The table below lists the defect formation energy and density of states near the Fermi level of 11 lithium interstitials, which I calculated with PBEsol in VASP.

\begin{tabular}{lrrrr}
\hline
crystal & crystal structure & defect & defect formation energy (eV) & DOS within 0.4 eV of the Fermi level (states/eV per atom) \\
\hline
Si4GeSn2C5 & Pm & Li interstitial, cell of 25 atoms & -0.2 & 0.114 \\
SiGe2Sn & P3m1 & Li interstitial, cell of 37 atoms & -0.3 & 0.141 \\
ZnGeAs2 & R3m & Li interstitial, cell of 29 atoms & -0.9 & 0.172 \\
Ge3Sn & P-4m2 & Li interstitial, cell of 33 atoms & -0.2 & 0.179 \\
Si4Ge2SnC3 & R3m & Li interstitial, cell of 31 atoms & 0.8 & 0.204 \\
LiAl & Fd-3m & Li interstitial, cell of 33 atoms & 2.0 & 0.219 \\
LiTiS2 & P-3m1 & Li interstitial, cell of 37 atoms & -0.1 & 0.433 \\
Li & R-3m & Li interstitial, cell of 49 atoms & 0.6 & 0.444 \\
WS3 & Imma & Li interstitial, cell of 33 atoms & -1.9 & 0.490 \\
ZnCuO2 & P3m1 & Li interstitial, cell of 37 atoms & -1.9 & 0.598 \\
LiRh & WC type & Li interstitial, cell of 37 atoms & 1.2 & 0.634 \\
\hline
\end{tabular}

Defect formation energy and density of states near the Fermi level do not appear to be related in any obvious way here. I split the table into the 5 crystals that contain germanium and the remainder. The mean density of states near the Fermi level is 0.162 states/eV per atom in the first group and 0.470 states/eV per atom in the second.

The defects are neutral, and their energies are for atoms exchanged with the pure elements.